**Band gap and lattice parameter a of crystals of space group Pmma that contain oxygen from calculation**

We calculated the band gap and lattice parameter a of 8 crystals of space group Pmma that contain oxygen using PBE as implemented in CP2K 2026.2, and the results are collected in the following table.

```
crystal,band gap (eV),a (Å)
Sr2ZrHfO6,3.71,8.23
TiSiO4,3.20,5.48
BaSrZr2O6,3.12,5.97
TiSnO4,2.57,6.11
LaTiNO2,0.80,5.66
HfWO5,0.26,7.41
CrWO6,0.00,7.19
WSeO6,0.00,7.43
```

Of all entries, Sr2ZrHfO6 shows the largest lattice parameter a, 8.23 Å, and TiSiO4 the smallest, 5.48 Å. Within this table, the lattice parameter a and the band gap show no clear relation to each other. A mean lattice parameter a of 5.75 Å is found for the 3 crystals that contain titanium, against 7.25 Å for the remaining crystals.